This report covers 13 crystals of space group P3m1. For each of them I calculated the minimum optical phonon frequency, formation energy and mean nearest-neighbour distance with PBE in the unnamed code, and the table gives the values.

```
crystal     min. optical phonon at Γ (cm⁻¹)  formation energy (eV/atom)  mean nearest-neighbour distance (Å)
Mg3Te2Se                              35.12                       -0.98                                 2.70
ZnPbSe2                               25.02                       -0.50                                 2.61
Mg2Cd4TeS5                            25.55                       -0.81                                 2.54
Zn3Cd3Se5S                            24.06                       -0.66                                 2.51
Mg3HgSeS3                             30.72                       -1.06                                 2.50
Al3NiPt                              141.80                       -0.79                                 2.49
Ge2Sn3C                               40.73                        0.48                                 2.45
Al3As2P                               68.35                       -0.53                                 2.43
Al2PN                                147.90                       -0.67                                 2.04
Al2InN3                              107.46                       -0.75                                 1.93
Si3PbC4                               90.56                        0.36                                 1.92
WSi3C4                                97.49                        0.01                                 1.91
Si4SnC5                              101.94                        0.05                                 1.91
```

Broadly, a crystal with a higher minimum optical phonon frequency has a smaller mean nearest-neighbour distance in these results. I note an exception in Al3NiPt compared with Si3PbC4: its minimum optical phonon frequency is higher (141.80 cm⁻¹ versus 90.56 cm⁻¹), while its mean nearest-neighbour distance is larger (2.49 Å versus 1.92 Å). Another exception comes from Al2PN and WSi3C4. Although Al2PN has the higher minimum optical phonon frequency of the two (147.90 cm⁻¹ versus 97.49 cm⁻¹), its mean nearest-neighbour distance (2.04 Å) is larger than that of WSi3C4 (1.91 Å). The mean minimum optical phonon frequency differs between the two groups, at 116.38 cm⁻¹ for the 4 crystals that contain aluminium and 52.35 cm⁻¹ for all others.